**Computed band gap on the k-point mesh and maximum atomic spin moment of crystals that contain oxygen**

The table lists the band gap on the k-point mesh and maximum atomic spin moment of 17 crystals that contain oxygen, which we calculate with PBE+U in VASP 6.6.1. Zero stands for any gap under 0.1 eV.

```
crystal               gap on the k-point mesh (eV)  max. spin moment of an atom (μB)
CaLuMn2O6 (Pmc2_1)                            0.00                               3.6
VTl2SiO5 (P4/nmm)                             0.00                               1.0
La4CoCuO8 (Cmmm)                              0.00                               2.6
MnCrCuO4 (Imma)                               0.14                               4.4
LiMnAg2O3 (P4_2/mnm)                          0.29                               3.8
LiMn2O4 (Imma)                                0.47                               3.9
VSn2O4 (P4_2/mbc)                             0.77                               1.1
TiMn4SnO8 (I-4m2)                             0.85                               4.6
Cs4K2Mn2O5 (C2/m)                             0.91                               4.4
MnFeGeO4 (Imma)                               1.04                               4.6
RbK3Ni2O4 (Cccm)                              1.21                               1.7
Ca6VCo3O12 (C2)                               1.27                               2.7
KCrSiO4 (P2_1)                                1.97                               2.9
Rb4FeGe2O7 (P-1)                              2.04                               3.7
Fe4OF7 (Pc)                                   2.14                               4.3
Sr4Y2Ni2O9 (Fmmm)                             2.14                               1.6
RbVSiO4 (Pna2_1)                              2.51                               1.9
```

We find no clear link between the maximum atomic spin moment and the band gap on the k-point mesh in this set.